# Calculated values of volume per atom, density and lattice parameter c for crystals of space group P6_3/mcm that contain germanium

We report the volume per atom, density and lattice parameter c of 6 crystals of space group P6_3/mcm that contain germanium. Each value was calculated with PBE, as implemented in the unnamed plane-wave code.

| crystal | volume per atom (Å³) | density (g/cm³) | c (Å) |
|---|---|---|---|
| Y5Si3Ge | 23.4 | 4.7 | 6.346 |
| Hf5Ge3 | 19.3 | 12.0 | 5.565 |
| W5Ge3 | 15.6 | 15.2 | 5.200 |
| Ta5Ge3 | 16.9 | 13.8 | 5.336 |
| Mo5Ge3 | 15.5 | 9.4 | 5.148 |
| Ti5Ge3 | 16.2 | 5.8 | 5.221 |

The largest lattice parameter c in the set belongs to Y5Si3Ge, at 6.346 Å, while Mo5Ge3 has the smallest lattice parameter c, at 5.148 Å. Sorted by volume per atom, the crystals appear in exactly the same order as when sorted by lattice parameter c.